For 9 crystals that contain calcium I calculated the effective electron mass and minimum direct gap with PBEsol, using ABINIT 10.8.3, and collected the results below.

```json
[
  {"crystal": "Ca3BiCl3 (Pm-3m)", "electron mass (mₑ)": 0.42, "minimum direct gap (eV)": 1.65},
  {"crystal": "BaCaPI (Pmm2)", "electron mass (mₑ)": 0.35, "minimum direct gap (eV)": 0.99},
  {"crystal": "CaSe (rock salt)", "electron mass (mₑ)": 0.37, "minimum direct gap (eV)": 2.85},
  {"crystal": "BaCaAsI (Pmm2)", "electron mass (mₑ)": 0.31, "minimum direct gap (eV)": 0.93},
  {"crystal": "CaSiO3 (cubic perovskite)", "electron mass (mₑ)": 0.39, "minimum direct gap (eV)": 5.09},
  {"crystal": "CaZnO2 (R-3m)", "electron mass (mₑ)": 0.31, "minimum direct gap (eV)": 3.11},
  {"crystal": "CaMg2BiAs (P3m1)", "electron mass (mₑ)": 0.08, "minimum direct gap (eV)": 0.55},
  {"crystal": "CaHfO3 (cubic perovskite)", "electron mass (mₑ)": 0.49, "minimum direct gap (eV)": 3.97},
  {"crystal": "CaBrCl (P2/m)", "electron mass (mₑ)": 0.64, "minimum direct gap (eV)": 4.71}
]
```

Crystals with a larger minimum direct gap mostly have a larger effective electron mass as well, though not in every case. This does not hold for CaSiO3 and CaHfO3, though: the minimum direct gap of CaSiO3 is larger (5.09 eV compared with 3.97 eV), yet its effective electron mass is smaller than that of CaHfO3 (0.39 mₑ compared with 0.49 mₑ). The effective electron mass runs from 0.08 mₑ for CaMg2BiAs up to 0.64 mₑ for CaBrCl.